# Crystals of four elements compared by minimum optical phonon frequency, longitudinal speed of sound and mean nearest-neighbour distance

For 17 crystals of four elements, we calculated the minimum optical phonon frequency, longitudinal speed of sound and mean nearest-neighbour distance with PET-OMAD-S in UPET 0.3.1, and the results are listed in the table.

| crystal | structure | min. optical phonon at Γ (cm⁻¹) | longitudinal speed of sound (km/s) | mean nearest-neighbour distance (Å) |
|---|---|---|---|---|
| Cd2Pb6Se5S3 | Pm | 26 | 3.24 | 2.910 |
| La2Cu2SnPb | P-6m2 | -69 | 3.60 | 2.881 |
| MgCd6Te6Se | Cm | 28 | 3.23 | 2.754 |
| Mg2ZnPbTe4 | Cm | 30 | 2.62 | 2.738 |
| AlIn5Sb4As2 | P3m1 | 24 | 3.69 | 2.694 |
| CaZnGaPt | R3m | 85 | 3.62 | 2.638 |
| HfTi2NbSi8 | Pm | 127 | 6.82 | 2.510 |
| Ga4SbAs2P | I-42m | 74 | 4.70 | 2.421 |
| Li6InAuS4 | R-3 | -47 | 3.10 | 2.379 |
| Zr2Ta3Si2C3 | R3m | 31 | 5.23 | 2.308 |
| ZrHf2C2N | P3m1 | 113 | 6.38 | 2.280 |
| TaAlSiC | R3m | 158 | 5.92 | 2.239 |
| ZrHf2TiN4 | P2/m | 122 | 6.45 | 2.212 |
| YGa4InN6 | Cm | 83 | 6.25 | 1.983 |
| Al2GaInN4 | P-42m | 141 | 7.50 | 1.946 |
| Sc3AlBN5 | Cm | 167 | 8.96 | 1.869 |
| Si2Ge3SnN8 | Pm | 93 | 7.39 | 1.801 |

A higher longitudinal speed of sound usually goes with a higher minimum optical phonon frequency in this table. This is a tendency, and it has exceptions. A counterexample is Si2Ge3SnN8, which has a higher longitudinal speed of sound than TaAlSiC (7.39 km/s against 5.92 km/s) and still a minimum optical phonon frequency that is lower (93 cm⁻¹ against 158 cm⁻¹). La2Cu2SnPb and CaZnGaPt have nearly the same longitudinal speed of sound, 3.60 km/s and 3.62 km/s, but clearly different minimum optical phonon frequencies: -69 cm⁻¹ and 85 cm⁻¹. In the table of phonon frequencies, a negative value stands for an imaginary frequency. An imaginary frequency tells us that the structure is not stable in this form. Keep in mind that such calculations say nothing about whether every one of these crystals can actually be made, and some are known only on paper.